Computed density, mean nearest-neighbour distance and formation energy of selected crystals of two elements

This table lists the density, mean nearest-neighbour distance and formation energy of 6 crystals of two elements, calculated with PBE in CP2K 2026.2.

\begin{tabular}{lrrrr}
\hline
crystal & structure & density (g/cm³) & mean nearest-neighbour distance (Å) & formation energy (eV/atom) \\
\hline
Hg4Pt & Im-3m & 12.7 & 2.76 & -0.108 \\
NbTe4 & P4/mcc & 6.4 & 2.92 & -0.292 \\
Ge9Pb & R3m & 5.5 & 2.53 & 0.078 \\
AlCu & R-3m & 5.4 & 2.62 & -0.121 \\
ZrAl2 & cubic Laves & 4.6 & 2.81 & -0.549 \\
LaAl3 & P6\_3/mmc & 4.1 & 2.88 & -0.454 \\
\hline
\end{tabular}

NbTe4 shows the largest mean nearest-neighbour distance in the set, 2.92 Å, while Ge9Pb shows the smallest, 2.53 Å. As a tendency, the formation energy is lower for crystals whose mean nearest-neighbour distance is larger. One case that departs from this is NbTe4, whose mean nearest-neighbour distance of 2.92 Å exceeds the 2.81 Å of ZrAl2, while its formation energy of -0.292 eV/atom is higher than the -0.549 eV/atom of ZrAl2.